### Point defects in crystals that contain tellurium and their change in volume per atom and distance to the site's neighbours

Below, 15 point defects in crystals that contain tellurium are compared by their change in volume per atom and distance to the site's neighbours. Every entry is a calculated result, obtained with PET-OMAD-S in UPET.

```
crystal      crystal structure                      defect  change in volume (%)  mean distance to neighbours (Å)
Ge4Te2SeS                   Pm  As-doped, cell of 32 atoms                 -0.75                            2.758
PdPtTe4                  P-3m1  Br-doped, cell of 24 atoms                  0.09                            2.741
ZnSnTeSe                   R3m  Ga-doped, cell of 28 atoms                 -1.54                            2.923
ZnCu2SiTe4               I-42m   S-doped, cell of 32 atoms                 -2.43                            2.292
Mg2HgTe2Se               I-4m2  Bi-doped, cell of 30 atoms                  2.18                            3.014
Cd3Te2Se                    C2  Bi-doped, cell of 24 atoms                  2.14                            2.838
GaInTe2                 P4/mmm                      25% Pb                  2.36                            3.090
Pb4TeSe3                  Cmmm   S-doped, cell of 32 atoms                 -1.70                            2.994
GeTe                       R3m  Se-doped, cell of 32 atoms                 -0.69                            2.914
PdTe2                     Pa-3  Co-doped, cell of 24 atoms                 -1.95                            2.571
Hg4TeSe2S                 Amm2                      25% Cu                 -9.25                            2.442
Cd2TeSe                    R3m                       25% N                 -7.77                            2.173
AlAuTe2                    R3m  Hg-doped, cell of 28 atoms                  0.56                            2.900
ZnTe               zinc blende  Ag-doped, cell of 32 atoms                  0.70                            2.714
SnSb2Te2Se2               R-3m  Bi-doped, cell of 28 atoms                  0.95                            2.945
```

Where the change in volume per atom is larger, the distance to the site's neighbours is mostly larger too. The tendency does not hold for Ag-doped ZnTe and S-doped Pb4TeSe3. Of the two, Ag-doped ZnTe has the larger change in volume per atom, at 0.70 % compared with -1.70 %. Its distance to the site's neighbours, however, is smaller: 2.714 Å compared with 2.994 Å. Br-doped PdPtTe4 and Ga-doped ZnSnTeSe form a second exception. Br-doped PdPtTe4 has the larger change in volume per atom of the two, at 0.09 % against -1.54 %. Its distance to the site's neighbours, however, is smaller than that of Ga-doped ZnSnTeSe, at 2.741 Å against 2.923 Å.